Mean nearest-neighbour distance and band gap of films that contain iodine

The table below lists the mean nearest-neighbour distance and band gap of 15 films that contain iodine, all of which I calculated with PBEsol in Quantum ESPRESSO 7.5.

| crystal | crystal structure | film | mean nearest-neighbour distance (Å) | band gap (eV) |
|---|---|---|---|---|
| CsI(001) | – | 8 Å, Cs at the surface | 3.750 | 4.000 |
| Cs2KI3(001) | – | 10 Å, Cs at the surface | 3.502 | 3.780 |
| KI(001) | – | 8 Å, K at the surface | 3.380 | 3.751 |
| BaIF(100) | P4/nmm | 9.2 Å | 2.875 | 3.744 |
| CsBaI3(100) | Pnma | 9.1 Å | 3.447 | 3.719 |
| KNa2I3(001) | – | 10 Å, Na at the surface | 3.281 | 3.461 |
| NaI(110) | rock salt | 11.3 Å | 3.129 | 3.171 |
| CaHgI2F2(11-20) | R-3m | 3.9 Å | 2.389 | 2.747 |
| Ca2IN(11-20) | R-3m | 7.5 Å | 2.501 | 1.391 |
| Cu5I2Cl3(110) | – | 9 Å, I at the surface | 2.308 | 0.806 |
| Cd2P3I(001) | C2/c | 7.4 Å | 2.459 | 0.256 |
| Y3Si2I(11-20) | P-3m1 | 8.3 Å | 2.803 | 0.000 |
| Ni3Te4I2(10-10) | – | 10 Å, I at the surface | 2.549 | 0.000 |
| Fe2AsI(11-20) | P-6m2 | 7.5 Å | 2.407 | 0.000 |
| KPtS6I(11-20) | P312 | 9.2 Å | 2.356 | 0.000 |

A larger mean nearest-neighbour distance mostly goes with a larger band gap in this table. The band gap of Y3Si2I(11-20) is smaller than that of CaHgI2F2(11-20) (0.000 eV against 2.747 eV), even though Y3Si2I(11-20) has the larger mean nearest-neighbour distance (2.803 Å against 2.389 Å).

Another case that does not fit is Ni3Te4I2(10-10) compared with Cu5I2Cl3(110). With 2.549 Å against 2.308 Å, Ni3Te4I2(10-10) has the larger mean nearest-neighbour distance, and still its band gap of 0.000 eV is smaller than the 0.806 eV I obtain for Cu5I2Cl3(110). Compare CaHgI2F2(11-20) and Fe2AsI(11-20): similar mean nearest-neighbour distance, 2.389 Å and 2.407 Å, but distinctly different band gap, 2.747 eV and 0.000 eV.